This table collects the elastic constant C44, elastic constant C13 and Debye temperature of 10 crystals that contain platinum. Each value was calculated in the unnamed plane-wave code with PBEsol.

\begin{tabular}{lrrrr}
\hline
crystal & structure & C44 (GPa) & C13 (GPa) & elastic Debye temperature (K) \\
\hline
NbPtRu2 & P4/mmm & 227 & 228.36 & 476.92 \\
ZnPt & P4/mmm & 89 & 176.31 & 304.04 \\
TiPtRuSi2 & I-4m2 & 39 & 132.53 & 380.86 \\
Cu5Pt3 & R-3m & 62 & 143.46 & 316.54 \\
Mn4Co3Pt & P4/mmm & 129 & 161.76 & 463.23 \\
PtSe & P4\_2/mmc & 18 & 114.48 & 179.22 \\
Ni2Pt2SiGe & P4mm & 49 & 171.51 & 309.71 \\
TiAl2Pt & P4/mmm & 112 & 134.77 & 373.56 \\
Cu6PtRh & P-6m2 & 43 & 131.26 & 294.29 \\
Al5Co4Pt & P4/mmm & 127 & 150.90 & 542.08 \\
\hline
\end{tabular}

The highest Debye temperature in the table belongs to Al5Co4Pt (542.08 K), the lowest to PtSe (179.22 K). A crystal with a higher elastic constant C44 usually also has a higher Debye temperature, with some exceptions. The comparison of ZnPt with TiPtRuSi2 departs from the trend: the elastic constant C44 is 89 GPa for ZnPt and 39 GPa for TiPtRuSi2, but the Debye temperature is 304.04 K and 380.86 K, so ZnPt has the lower value.